This data set lists the lattice parameter a and density of 11 crystals with the Heusler structure. All values were calculated with PBE in VASP.

| crystal | a (Å) | density (g/cm³) |
|---|---|---|
| Ca2LiMg | 7.9521 | 1.47 |
| Eu2CdHg | 7.8111 | 8.60 |
| Y2ZnHg | 7.3240 | 7.50 |
| LuMgHg2 | 7.0955 | 11.16 |
| ScAlAg2 | 6.6102 | 6.62 |
| ZrHfRu2 | 6.5106 | 11.36 |
| Cr2CoPb | 6.3347 | 9.67 |
| GaCoW2 | 6.1174 | 14.40 |
| CoCu2Ru | 5.8413 | 9.57 |
| Ni2RuSi | 5.7573 | 8.58 |
| MnNi2Si | 5.6957 | 7.20 |

The lattice parameter a of a crystal here gives little indication of its density. Ca2LiMg has the largest lattice parameter a of all entries, at 7.9521 Å. At the other end is MnNi2Si, with 5.6957 Å. Taking only the 3 crystals that contain mercury, the mean lattice parameter a comes to 7.4102 Å. The other crystals give a mean of 6.3524 Å. As is usual with PBE, the calculated volumes are likely to be a little larger than measured ones, and the densities correspondingly a little low.